## Crystals of space group R3m: estimated Vickers hardness and elastic constant C12

I calculated the estimated Vickers hardness and elastic constant C12 of 10 crystals of space group R3m with PBE in CP2K, and the table below lists the results.

```
crystal     estimated Vickers hardness (GPa)  C12 (GPa)
B2PN                                   28.21         96
Ge3C                                    7.94         54
Ga2AsP                                  6.96         37
SiGe9                                   6.79         30
Al2AsP                                  6.71         45
InBSbP                                  6.67         35
InBP2                                   6.41         49
AlInSbP                                 4.39         34
InAlSb2                                 3.61         26
AlIn3Sb2P2                              3.51         34
```

As a rule, a higher estimated Vickers hardness goes with a higher elastic constant C12 in this table. Compare SiGe9 with InBP2: the first has the higher estimated Vickers hardness (6.79 GPa against 6.41 GPa) and still the lower elastic constant C12 (30 GPa against 49 GPa).

B2PN has the highest elastic constant C12 in the table, 96 GPa, and InAlSb2 the lowest, 26 GPa. Averaged over the 3 crystals that contain boron, the elastic constant C12 is 60 GPa. For the rest it is 37 GPa. Some of these crystals exist only on paper, and calculations like these do not show which of them can be made.